This data set lists the elastic constant C13 and bulk modulus of 16 crystals that contain phosphorus, all calculated with MACE-MPA-0 in MACE.

```
crystal     structure  C13 (GPa)  bulk modulus (GPa)
FeMoP2          P-3m1     162.09                 219
GaNi5P         P4/mmm     146.84                 178
VCo2MoP4        P-6m2     139.69                 206
VMnP2           P-3m1     132.11                 155
Ta2P3           P-6m2     106.92                 143
Y2PTe2Se        P-3m1      55.90                  64
BaNiCuP2        I-4m2      53.03                  72
MgZn2P2         P-3m1      45.62                  77
Ga4InP5           R3m      44.93                  76
Ga5As2P2N         R3m      44.71                  75
Ga6As5P          P3m1      35.81                  70
AlIn5As2P4       P3m1      35.39                  63
Ba3ZnP2Se      P4/mmm      17.31                  39
AlPO4             I-4      14.10                  23
Ba3ZnP2Te      P4/mmm      11.99                  34
Y2PBr2Cl       P4/mmm      -0.31                  49
```

The bulk modulus ranges from 23 GPa for AlPO4 to 219 GPa for FeMoP2. As a general tendency, the bulk modulus is higher where the elastic constant C13 is higher. Compare Y2PTe2Se with Ga4InP5. Although Y2PTe2Se has the higher elastic constant C13 (55.90 GPa, against 44.93 GPa for Ga4InP5), its bulk modulus of 64 GPa is lower than the 76 GPa of Ga4InP5.